**Calculated effective hole mass and band gap of crystals that contain silicon**

The table below lists the effective hole mass and band gap of 7 crystals that contain silicon, all of which were calculated with PBE+D3(BJ) in VASP. Band gaps from PBE+D3(BJ) are, as a rule, smaller than the measured ones.

```
crystal      structure  hole mass (mₑ)  band gap (eV)
SiGe5AsP5           Cm            0.28            0.4
SiGeP2            P3m1            0.48            1.0
SiSn3S8          P-3m1            1.07            0.9
TiSi4Sn3S16      I-4m2            1.07            0.5
Ti3Si4SnS16      I-4m2            1.10            0.6
SiSeS             Pban            1.23            1.9
SiSn3Se6S2       P-3m1            1.94            0.3
```

Knowing the band gap of a crystal in this table tells us little about its effective hole mass. If we group together the 4 crystals that contain tin, their mean band gap comes to 0.6 eV, while the other crystals average 1.1 eV. Of all the entries, SiSeS shows the largest band gap, namely 1.9 eV, and SiSn3Se6S2 the smallest, namely 0.3 eV.